### Table of bulk modulus, electron mean free path at 300 K, Debye temperature and phonon-limited resistivity at 300 K for crystals that contain tantalum

For each of 9 crystals that contain tantalum, the bulk modulus, electron mean free path at 300 K, Debye temperature and phonon-limited resistivity at 300 K were calculated with PBEsol using the unnamed code and are given in the table below.

```
crystal             bulk modulus (GPa)  electron mean free path at 300 K (nm)  elastic Debye temperature (K)  resistivity from phonons at 300 K (μΩ cm)
Ta3Mo (P4/mmm)                  223.58                                    5.1                            256                                       11.4
TaCuW2 (P4mm)                   254.61                                   12.8                            340                                       15.4
Ta2WMo3 (P4/mmm)                264.31                                   20.3                            373                                        4.3
TaMo2 (I4/mmm)                  258.95                                   23.7                            397                                        3.9
TaMo2SiC4 (P3m1)                219.45                                    6.1                            401                                       43.5
ZrTa2NbSi2 (Fmm2)               194.92                                    4.6                            450                                       31.9
Ta3MoC2 (P3m1)                  274.12                                   11.0                            456                                       17.0
Ta2WN3 (Amm2)                   376.56                                    4.5                            565                                       36.4
Zr2TiTaN4 (P4/mmm)              295.68                                    2.7                            651                                       25.0
```

Most crystals with a longer electron mean free path at 300 K show a lower phonon-limited resistivity at 300 K. TaMo2SiC4 departs from the tendency relative to Zr2TiTaN4: a longer electron mean free path at 300 K (6.1 nm against 2.7 nm) with a higher phonon-limited resistivity at 300 K (43.5 μΩ cm against 25.0 μΩ cm). The electron mean free path at 300 K ranges from 2.7 nm for Zr2TiTaN4 to 23.7 nm for TaMo2.